# Work function, maximum atomic spin moment and mean nearest-neighbour distance of films with (110) faces

For 15 films with (110) faces, the work function, maximum atomic spin moment and mean nearest-neighbour distance were computed at the PBEsol level with VASP. The table gives the results.

| crystal | crystal structure | film | work function (eV) | max. spin moment of an atom (μB) | mean nearest-neighbour distance (Å) |
|---|---|---|---|---|---|
| CoNiB(110) | Fmmm | 5.3 Å | 4.9 | 1.04 | 2.0171 |
| BeCo(110) | CsCl type | 7.3 Å | 5.1 | 0.84 | 2.2076 |
| Fe2CoNi(110) | Pmmm | 4.0 Å | 4.9 | 2.79 | 2.3289 |
| Co4Rh(110) | I4/m | 7.9 Å | 4.3 | 1.96 | 2.3852 |
| Ni(110) | fcc | 11.0 Å | 4.6 | 0.74 | 2.3944 |
| AlFe2Co(110) | P4/mmm | 5.7 Å | 4.7 | 2.47 | 2.3947 |
| Co2Pd(110) | I4/mmm | 9.2 Å | 4.9 | 1.91 | 2.4011 |
| CoNiCu2(110) | Pmmm | 6.1 Å | 5.1 | 1.71 | 2.4013 |
| Fe2CoPd(110) | P4/mmm | 5.7 Å | 4.9 | 2.97 | 2.4289 |
| Co5Ir2(110) | – | 9 Å, Ir at the surface | 5.3 | 1.67 | 2.4450 |
| Al3Co5Pt2(110) | – | 10 Å, Pt at the surface | 5.4 | 1.37 | 2.4471 |
| FeCoNiPt(110) | Pmm2 | 8.4 Å | 5.2 | 2.90 | 2.4721 |
| FeNi2Pt(110) | Pmmm | 6.3 Å | 5.3 | 3.00 | 2.4837 |
| Mn2ZnAl(110) | P4/mmm | 3.8 Å | 4.4 | 3.27 | 2.5627 |
| EuS(110) | rock salt | 6.1 Å | 2.6 | 6.66 | 2.8246 |

- Of all entries, EuS(110) has the largest maximum atomic spin moment, 6.66 μB, and Ni(110) the smallest, 0.74 μB.
- The table shows a tendency for the mean nearest-neighbour distance to rise along with the maximum atomic spin moment.
- An exception appears between Fe2CoNi(110) (maximum atomic spin moment 2.79 μB, mean nearest-neighbour distance 2.3289 Å) and Al3Co5Pt2(110) (maximum atomic spin moment 1.37 μB, mean nearest-neighbour distance 2.4471 Å). The maximum atomic spin moment is larger for Fe2CoNi(110), but its mean nearest-neighbour distance is smaller.
- The mean maximum atomic spin moment is 1.97 μB for the 11 crystals that contain cobalt and 3.42 μB for the remaining ones.